### Maximum shift of a host atom, defect formation energy and density of states near the Fermi level for point defects in crystals that contain phosphorus

This table holds calculated maximum shift of a host atom, defect formation energy and density of states near the Fermi level for 8 point defects in crystals that contain phosphorus. The calculations used PBE as implemented in VASP.

| crystal | crystal structure | defect | max. shift of a host atom (Å) | defect formation energy (eV) | DOS within 0.4 eV of the Fermi level (states/eV per atom) |
|---|---|---|---|---|---|
| LaRu2P2 | I4/mmm | P vacancy, cell of 24 atoms | 0.08 | 3.813 | 0.613 |
| Mg2CdPI2Cl | P4/mmm | P-on-I antisite, cell of 28 atoms | 0.32 | 2.312 | 0.267 |
| Al5GaAs5P | P3m1 | Al vacancy (site 5 of 5), cell of 35 atoms | 1.60 | 1.263 | 0.354 |
| Ga2SbP | P3m1 | Ga-on-P antisite, cell of 36 atoms | 0.04 | 1.172 | 0.176 |
| In4P3N | P-43m | P-on-In antisite, cell of 32 atoms | 0.33 | 1.153 | 0.065 |
| ScP | rock salt | H interstitial, cell of 33 atoms | 0.09 | 0.705 | 0.148 |
| Cu3P | P-3c1 | Cu vacancy (next to 3 P), cell of 23 atoms | 0.07 | 0.006 | 0.186 |
| In3Sb2P | P3m1 | Sb-on-P antisite, cell of 24 atoms | 0.24 | -0.034 | 0.065 |

Range of the defect formation energy: from -0.034 eV for the Sb-on-P antisite in In3Sb2P to 3.813 eV for the P vacancy in LaRu2P2. In most cases, the density of states near the Fermi level is higher where the defect formation energy is higher. Compare the P-on-In antisite in In4P3N and the Cu vacancy in Cu3P: defect formation energy 1.153 eV against 0.006 eV, density of states near the Fermi level 0.065 states/eV per atom against 0.186 states/eV per atom. Despite the higher defect formation energy, the P-on-In antisite in In4P3N has the lower density of states near the Fermi level. The defects considered are neutral, and atoms are exchanged with the pure elements.